## Table of band gap and mean nearest-neighbour distance: crystals of space group P-4m2

The table lists the band gap and mean nearest-neighbour distance of 16 crystals of space group P-4m2, calculated with LDA in GPAW. Unlike the other columns, the mean atomic mass is fixed by the formula.

| crystal | band gap (eV) | mean atomic mass (u) | mean nearest-neighbour distance (Å) |
|---|---|---|---|
| Mg2SeS | 2.7 | 39.9 | 2.4598 |
| Be2SeS | 2.2 | 32.3 | 2.1232 |
| ScGaN2 | 2.0 | 35.7 | 2.0021 |
| ZrGeO4 | 1.2 | 38.0 | 1.9305 |
| Al3CuAs2Se2 | 1.0 | 56.5 | 2.4025 |
| CdPbS2 | 0.9 | 95.9 | 2.5774 |
| NbVFe2Sb2 | 0.2 | 83.2 | 2.4866 |
| Si7Sn | 0.2 | 39.4 | 2.3769 |
| Ga2AsN | 0.0 | 57.1 | 2.1279 |
| Si7C | 0.0 | 26.1 | 2.1996 |
| Hf2SiGeS2 | 0.0 | 87.0 | 2.5821 |
| Ba2Sr4SnPbO2 | 0.0 | 98.3 | 2.7818 |
| Ga2FeWGe2 | 0.0 | 87.4 | 2.4952 |
| TaSiGe2 | 0.0 | 88.6 | 2.4252 |
| HfSiC2 | 0.0 | 57.6 | 1.9774 |
| InBAs2 | 0.0 | 68.9 | 2.2501 |

Ba2Sr4SnPbO2 has the largest mean nearest-neighbour distance in the table, 2.7818 Å, and ZrGeO4 the smallest, 1.9305 Å. In most pairs of crystals, the one with the higher mean atomic mass also has the larger mean nearest-neighbour distance. Compare HfSiC2 and Si7Sn: the mean atomic mass is 57.6 u against 39.4 u, so higher for HfSiC2, but the mean nearest-neighbour distance of HfSiC2, 1.9774 Å, is smaller than the 2.3769 Å of Si7Sn. A further exception concerns InBAs2 and Mg2SeS. Although the mean atomic mass of InBAs2 is higher (68.9 u against 39.9 u), its mean nearest-neighbour distance is smaller (2.2501 Å against 2.4598 Å).

Whether every crystal here can be made is not shown by such calculations, and some exist only on paper.